# Computed minimum optical phonon frequency and lattice parameter a of crystals of space group F-43m that contain oxygen

This table lists the minimum optical phonon frequency and lattice parameter a of 11 crystals of space group F-43m that contain oxygen, as calculated with SevenNet-l3i5 in SevenNet.

```
crystal     min. optical phonon at Γ (cm⁻¹)  a (Å)
SiCO4                                −195.4  6.866
LiLaHfTiO6                           −212.4  7.989
BaLiBiTeO6                           −240.9  8.068
BaNiWSnO6                            −140.4  8.104
KCaZrNbO6                            −171.7  8.224
MgAl4CdO8                             156.7  8.339
BaZrNbPbO6                            −49.4  8.369
KCaZrBiO6                            −188.7  8.391
SiPbO4                               −154.7  8.445
Li6AsClO5                            −111.8  8.526
MgIn4CdO8                              79.7  9.204
```

Where the minimum optical phonon frequency is higher, the lattice parameter a tends to be larger too. Not every pair follows this. For BaNiWSnO6, the minimum optical phonon frequency is higher than for KCaZrBiO6 (−140.4 cm⁻¹ against −188.7 cm⁻¹), but the lattice parameter a is smaller (8.104 Å against 8.391 Å). A further exception is MgAl4CdO8: its minimum optical phonon frequency of 156.7 cm⁻¹ is higher than the −154.7 cm⁻¹ of SiPbO4, yet its lattice parameter a, 8.339 Å, is smaller than that of SiPbO4 (8.445 Å). With 9.204 Å, MgIn4CdO8 has the largest lattice parameter a listed, while SiCO4 has the smallest at 6.866 Å.

For the phonon frequencies tabulated here, a negative sign marks an imaginary mode, and an imaginary mode shows that the structure is not stable in its present form. Calculations of this kind do not show whether all of these crystals can be made, and some of them exist only on paper.